Data set on films that contain tantalum, with surface energy and work function

The table lists surface energy and work function for 7 films that contain tantalum, all calculated with r2SCAN+rVV10 in the unnamed plane-wave code.

```
crystal,crystal structure,film,surface energy (J/m²),work function (eV)
Ta3WMo2(110),P4/mmm,9.0 Å,3.271,4.8
Zr2TaSiC4(11-20),P3m1,8.5 Å,1.769,3.3
Hf2TaSi2(100),P4/mbm,6.8 Å,3.035,4.0
TaWMo(100),I4mm,7.9 Å,4.232,4.2
Ta2Ni3(110),P4/nmm,4.4 Å,2.606,4.7
TaWC(11-20),P3m1,9.2 Å,4.016,4.1
Ta2BP(11-20),R-3m,10.0 Å,2.840,4.5
```

In surface energy, the table spanned 1.769 J/m² (Zr2TaSiC4(11-20)) to 4.232 J/m² (TaWMo(100)). Across these crystals, the work function showed no clear dependence on the surface energy. Of the crystals listed, 3 contain tungsten. Their mean surface energy was 3.840 J/m², that of the others 2.562 J/m².